For 11 crystals that contain nickel, I calculated maximum zone-centre phonon frequency without LO shift, elastic constant C13 and longitudinal speed of sound with MACE-MPA-0 in MACE, and the table collects them. The column for mean atomic mass doesn't depend on the calculations at all, only on the formula.

| crystal | mean atomic mass (u) | max. phonon at Γ, no LO shift (cm⁻¹) | C13 (GPa) | longitudinal speed of sound (km/s) |
|---|---|---|---|---|
| NiTe (NiAs type) | 93.15 | 195 | 62.8 | 4.12 |
| InNi3Bi (P-6m2) | 99.98 | 217 | 47.2 | 3.91 |
| Mn2NiAg (P4/mmm) | 69.11 | 218 | 105.8 | 4.73 |
| Ni3SnBi (P-6m2) | 100.75 | 227 | 54.1 | 4.05 |
| FeNi3Pd2 (P4mm) | 74.13 | 243 | 158.1 | 5.39 |
| SrVNiAs2 (I-4m2) | 69.42 | 243 | 43.8 | 4.09 |
| CoNi2Pd (R3m) | 70.68 | 261 | 114.2 | 5.79 |
| Al2NiAg (R-3m) | 55.13 | 270 | 61.7 | 4.88 |
| FeNi2Pd (R3m) | 69.91 | 276 | 111.1 | 5.60 |
| Ni2PdSi6 (I4/mmm) | 43.59 | 321 | 129.3 | 6.13 |
| HfNiSi2 (P4/mmm) | 73.34 | 326 | 145.0 | 5.38 |

By and large, the elastic constant C13 is higher for crystals whose longitudinal speed of sound is higher. Against the tendency, CoNi2Pd and FeNi3Pd2 stand the other way round in elastic constant C13: CoNi2Pd has the higher longitudinal speed of sound (5.79 km/s vs. 5.39 km/s), but an elastic constant C13 of 114.2 GPa, which is lower than 158.1 GPa. Splitting the table, the 4 crystals that contain palladium average 128.2 GPa in elastic constant C13, and the others 74.3 GPa. FeNi3Pd2 has the highest elastic constant C13 here (158.1 GPa), and SrVNiAs2 the lowest (43.8 GPa).